**Crystals of space group P4/mmm compared by Young's modulus, density, Poisson's ratio and elastic constant C12**

Here are 16 crystals of space group P4/mmm, with their Young's modulus, density, Poisson's ratio and elastic constant C12 as calculated with PET-OMAD-S using UPET.

| crystal | Young's modulus (GPa) | density (g/cm³) | Poisson's ratio | C12 (GPa) |
|---|---|---|---|---|
| TaNbRh6 | 374.1 | 13.033 | 0.26 | 109.61 |
| LuYTl6 | 42.6 | 12.166 | 0.36 | 45.96 |
| Be2PtRu | 256.2 | 12.078 | 0.30 | 168.09 |
| PbBi | 26.4 | 11.440 | 0.41 | 35.57 |
| Al2RhIr | 275.1 | 10.952 | 0.28 | 148.50 |
| HfNb2N3 | 376.8 | 10.385 | 0.27 | 273.85 |
| CaTl2Sn | 42.4 | 8.880 | 0.33 | 38.18 |
| Nb4CN3 | 387.1 | 8.309 | 0.29 | 285.98 |
| TiAlMo2 | 162.8 | 7.230 | 0.33 | 143.47 |
| TiTaAl5Mo | 169.7 | 6.104 | 0.28 | 129.54 |
| Ge2SeS | 88.9 | 5.246 | 0.27 | 72.09 |
| Cs2AgSbI6 | 23.3 | 4.955 | 0.30 | 10.67 |
| Al5GaN6 | 478.0 | 4.707 | 0.19 | 19.92 |
| NaAgCl2 | 36.7 | 4.020 | 0.35 | 38.08 |
| Mg2AsH | 86.9 | 3.226 | 0.25 | 43.08 |
| KN3 | 15.8 | 1.981 | 0.38 | 6.73 |

Looking at Young's modulus alone, Al5GaN6 leads with 478.0 GPa, and KN3 trails with 15.8 GPa. As a rule, the Poisson's ratio falls as the Young's modulus rises in this table. Not every pair fits. With a Young's modulus of 387.1 GPa, Nb4CN3 is ahead of Mg2AsH at 86.9 GPa, but its Poisson's ratio of 0.29 is higher than the 0.25 of Mg2AsH. Also at odds with the tendency are LuYTl6 and Cs2AgSbI6. Of the two, LuYTl6 has the higher Young's modulus, at 42.6 GPa against 23.3 GPa for Cs2AgSbI6, and yet its Poisson's ratio of 0.36 is higher than the 0.30 of Cs2AgSbI6. Split the table in two. The 3 crystals that contain niobium average 379.3 GPa in Young's modulus, the remainder 131.1 GPa.